**Table of band gap, elastic constant C11 and elastic constant C12 for crystals of space group P-43m**

The band gap, elastic constant C11 and elastic constant C12 of 10 crystals of space group P-43m are given in the table. All of them were obtained from calculations with LDA in SIESTA.

```
crystal   band gap (eV)  C11 (GPa)  C12 (GPa)
Zn3CdO4           0.470        168      142.7
ZnCd3S4           1.368         89       64.6
Si7Ge             0.278        151       59.7
ZnCd3Se4          0.708         77       56.6
Si5Sn3            0.524        114       49.6
CdHg3Te4          0.000         61       45.5
Si3As4            0.351        104       44.4
In4Sb3P           0.000         72       40.7
Mg3CdTe4          1.942         52       35.9
TaAu3S4           0.763         88       19.9
```

Knowing the band gap of a crystal here tells you little about its elastic constant C11.